Computed outward shift of the neighbours and maximum shift of a host atom for a set of point defects in crystals that contain oxygen

Below are 13 point defects in crystals that contain oxygen with their outward shift of the neighbours and maximum shift of a host atom. All values were calculated with LDA using VASP.

| crystal | crystal structure | defect | mean outward shift of neighbours (Å) | max. shift of a host atom (Å) |
|---|---|---|---|---|
| Sr3ZrTi2O9 | P-3m1 | Sr vacancy (site 2 of 2), cell of 29 atoms | 0.054 | 0.1 |
| CaHfO2F2 | R3m | Hf vacancy, cell of 23 atoms | 0.153 | 0.5 |
| TiNbO4 | P-42_1m | Ti vacancy, cell of 23 atoms | 0.153 | 0.2 |
| InGaZnO4 | R3m | Ga-on-Zn antisite, cell of 28 atoms | -0.090 | 0.1 |
| SiGeSn2O8 | Cmm2 | Sn vacancy (site 1 of 2), cell of 23 atoms | 0.067 | 0.1 |
| Al4GaCuO8 | F-43m | O vacancy (next to 3 Al and 1 Cu), cell of 27 atoms | -0.208 | 0.7 |
| MgSiO3 | Pnma | Mg vacancy, cell of 39 atoms | 0.071 | 0.1 |
| Al2O3 | R-3 | Al vacancy (site 2 of 3), cell of 39 atoms | 0.108 | 0.3 |
| MgO | rock salt | Mg vacancy, cell of 53 atoms | 0.107 | 0.1 |
| GeSnO4 | Cmmm | O vacancy (next to 1 Ge and 2 Sn), cell of 23 atoms | -0.104 | 0.2 |
| CsKO | half-Heusler | K vacancy, cell of 47 atoms | 0.599 | 0.6 |
| SiO2 | P3_121 | Si vacancy, cell of 26 atoms | -0.192 | 0.7 |
| FeH2SO5 | C2/c | O vacancy (3-fold site), cell of 35 atoms | -0.044 | 0.6 |

The largest outward shift of the neighbours in the table belongs to the K vacancy in CsKO (0.599 Å), the smallest to the O vacancy in Al4GaCuO8 (-0.208 Å). No clear link between outward shift of the neighbours and maximum shift of a host atom appears here.